Calculated effective electron mass and effective hole mass of crystals that contain gallium

Calculations with PBE in GPAW 26.7.0 gave the effective electron mass and effective hole mass shown here. The table contains 18 crystals that contain gallium. The structures used here come from an earlier relaxation with PBEsol. The mean atomic mass follows directly from the formula of each crystal.

| crystal | electron mass (mₑ) | mean atomic mass (u) | hole mass (mₑ) |
|---|---|---|---|
| AlGaB2N4 (P1) | 0.56 | 21.79 | 2.1 |
| Li3AlGa2O6 (C2/m) | 0.46 | 23.60 | 1.6 |
| GaInBi2O6 (P-6m2) | 0.39 | 69.85 | 1.4 |
| Sc3Ga2InN6 (P2/m) | 0.33 | 39.43 | 0.6 |
| LuAlGa2O6 (R3) | 0.33 | 43.74 | 2.0 |
| ScGa3O6 (R-3) | 0.32 | 35.01 | 2.0 |
| ScAl2GaN4 (P-42m) | 0.31 | 28.08 | 2.6 |
| AlGa3O6 (R3) | 0.27 | 33.21 | 1.4 |
| ScGaN2 (R3m) | 0.22 | 35.67 | 0.8 |
| GaInO3 (P6_3/mmc) | 0.19 | 46.51 | 1.5 |
| GaP (wurtzite) | 0.18 | 50.35 | 0.3 |
| Y2Ga3InN6 (P31m) | 0.17 | 48.82 | 3.7 |
| AlGaIn2P4 (Pm) | 0.13 | 56.28 | 0.2 |
| Al2GaIn2As2P3 (Pm) | 0.12 | 59.61 | 0.2 |
| GaCuSeS (Cc) | 0.09 | 61.08 | 0.3 |
| Al2GaSb3 (I-4m2) | 0.08 | 81.49 | 0.1 |
| Ga4InAs4P (I-4) | 0.04 | 72.44 | 0.1 |
| AlGaInSb3 (Cm) | 0.03 | 96.13 | 0.1 |

- A larger effective electron mass tends to go with a lower mean atomic mass. The rule does not hold for every pair.
- Against the trend, the mean atomic mass of GaInBi2O6 is higher than that of ScGaN2, at 69.85 u against 35.67 u. This holds although the effective electron mass of GaInBi2O6 is larger, at 0.39 mₑ against 0.22 mₑ.
- The largest value of the effective electron mass is 0.56 mₑ, for AlGaB2N4. The smallest is 0.03 mₑ, for AlGaInSb3.
- The mean effective electron mass is 0.12 mₑ for the 4 crystals that contain phosphorus. It is 0.27 mₑ for the remaining crystals.